Tabulated are calculated distance to the site's neighbours and change in volume per atom (PBEsol, VASP) for 10 point defects in crystals that contain indium.

| crystal | crystal structure | defect | mean distance to neighbours (Å) | change in volume (%) |
|---|---|---|---|---|
| AlIn2N3 | P3m1 | Si-doped, cell of 24 atoms | 1.8483 | -0.1 |
| In4As3P | P-4m2 | Be-doped, cell of 32 atoms | 2.2755 | -3.3 |
| Al5InAs6 | Cm | 10% Zn | 2.4477 | -0.4 |
| InAlN2 | P3m1 | 25% Si, +1.6% biaxial strain in the (0001) plane | 2.4736 | 13.1 |
| In5AsP2N2 | I-4m2 | 10% Sn | 2.4997 | 0.7 |
| Al3In2Sb2As3 | R3m | Si-doped, cell of 30 atoms | 2.5138 | -2.1 |
| Al2In3As4N | R3m | Pb-doped, cell of 30 atoms | 2.7258 | 2.6 |
| AlIn5Sb6 | Pmm2 | Sn-doped, cell of 24 atoms | 2.7260 | -0.3 |
| AlInBi2 | P-4m2 | Ga-doped, cell of 32 atoms | 2.7602 | 0.0 |
| InAu3 | Pmmn | 12.5% Cd | 2.9287 | -0.3 |

Across the table, the distance to the site's neighbours gives little indication of the change in volume per atom. Among these crystals, InAu3 with 12.5% Cd shows the largest distance to the site's neighbours and Si-doped AlIn2N3 the smallest, with 2.9287 Å and 1.8483 Å.